## Volume per atom and band gap of selected crystals of space group Amm2 that contain thallium

All values below are calculated results, not measurements: volume per atom and band gap of 7 crystals of space group Amm2 that contain thallium, obtained with PBEsol using VASP 6.6.1.

| crystal | volume per atom (Å³) | band gap (eV) |
|---|---|---|
| ScZr2TlO6 | 19.13 | 3.27 |
| Ti2TlSbO6 | 12.55 | 1.70 |
| Hf2TlSbO6 | 13.95 | 2.59 |
| ZnTl | 22.52 | 0.00 |
| TlSn2SbO6 | 13.80 | 0.87 |
| Ta2NbTl3B2O12 | 13.37 | 1.99 |
| Zr2TlSbO6 | 14.34 | 2.64 |

In this set, volume per atom does not follow band gap in any clear way. Of all entries, ScZr2TlO6 has the largest band gap, at 3.27 eV. ZnTl has the smallest, at 0.00 eV.